# Calculated Fermi velocity and density of states near the Fermi level of crystals that contain iridium

The table below gives the Fermi velocity and density of states near the Fermi level of 13 crystals that contain iridium, which I calculated with LDA in Quantum ESPRESSO. All structures used here had first been relaxed with PBEsol. Note on the table: the mean atomic mass is taken from the formula and is not a calculated quantity.

```json
[
  {"crystal": "Al2CoIr", "structure": "Heusler", "mean Fermi velocity (×10⁵ m/s)": 3.6, "mean atomic mass (u)": 76.28, "DOS within 0.2 eV of the Fermi level (states/eV per atom)": 0.40},
  {"crystal": "Co3Ir", "structure": "P4/mmm", "mean Fermi velocity (×10⁵ m/s)": 2.9, "mean atomic mass (u)": 92.25, "DOS within 0.2 eV of the Fermi level (states/eV per atom)": 1.38},
  {"crystal": "Cu3Ir", "structure": "C2/m", "mean Fermi velocity (×10⁵ m/s)": 3.8, "mean atomic mass (u)": 95.71, "DOS within 0.2 eV of the Fermi level (states/eV per atom)": 0.68},
  {"crystal": "CdCoIrSi", "structure": "P4mm", "mean Fermi velocity (×10⁵ m/s)": 3.8, "mean atomic mass (u)": 97.91, "DOS within 0.2 eV of the Fermi level (states/eV per atom)": 0.54},
  {"crystal": "Co2Ir", "structure": "CdI2 type", "mean Fermi velocity (×10⁵ m/s)": 3.2, "mean atomic mass (u)": 103.36, "DOS within 0.2 eV of the Fermi level (states/eV per atom)": 1.29},
  {"crystal": "CoIrMo2", "structure": "P3m1", "mean Fermi velocity (×10⁵ m/s)": 3.5, "mean atomic mass (u)": 110.76, "DOS within 0.2 eV of the Fermi level (states/eV per atom)": 0.98},
  {"crystal": "NiIr", "structure": "P4/mmm", "mean Fermi velocity (×10⁵ m/s)": 4.0, "mean atomic mass (u)": 125.46, "DOS within 0.2 eV of the Fermi level (states/eV per atom)": 1.21},
  {"crystal": "CoIr", "structure": "R-3m", "mean Fermi velocity (×10⁵ m/s)": 4.1, "mean atomic mass (u)": 125.58, "DOS within 0.2 eV of the Fermi level (states/eV per atom)": 1.38},
  {"crystal": "CuIr", "structure": "WC type", "mean Fermi velocity (×10⁵ m/s)": 3.0, "mean atomic mass (u)": 127.88, "DOS within 0.2 eV of the Fermi level (states/eV per atom)": 1.20},
  {"crystal": "PtIrGe", "structure": "half-Heusler", "mean Fermi velocity (×10⁵ m/s)": 9.8, "mean atomic mass (u)": 153.31, "DOS within 0.2 eV of the Fermi level (states/eV per atom)": 0.32},
  {"crystal": "PtRhIr2", "structure": "I4/mmm", "mean Fermi velocity (×10⁵ m/s)": 4.5, "mean atomic mass (u)": 170.61, "DOS within 0.2 eV of the Fermi level (states/eV per atom)": 1.26},
  {"crystal": "IrW", "structure": "Pmma", "mean Fermi velocity (×10⁵ m/s)": 5.9, "mean atomic mass (u)": 188.03, "DOS within 0.2 eV of the Fermi level (states/eV per atom)": 0.61},
  {"crystal": "PtIr", "structure": "R-3m", "mean Fermi velocity (×10⁵ m/s)": 4.9, "mean atomic mass (u)": 193.65, "DOS within 0.2 eV of the Fermi level (states/eV per atom)": 1.34}
]
```

As a rule, a higher Fermi velocity goes with a higher mean atomic mass in this table, with some exceptions. The tendency does not hold for Cu3Ir and CuIr. Although Cu3Ir has the higher Fermi velocity, 3.8 ×10⁵ m/s compared with 3.0 ×10⁵ m/s, its mean atomic mass of 95.71 u is lower than the 127.88 u of CuIr.

Of all entries, PtIrGe shows the highest Fermi velocity (9.8 ×10⁵ m/s) and Co3Ir the lowest (2.9 ×10⁵ m/s). Averaged over the 3 crystals that contain platinum, the Fermi velocity is 6.4 ×10⁵ m/s. For the rest it is 3.8 ×10⁵ m/s.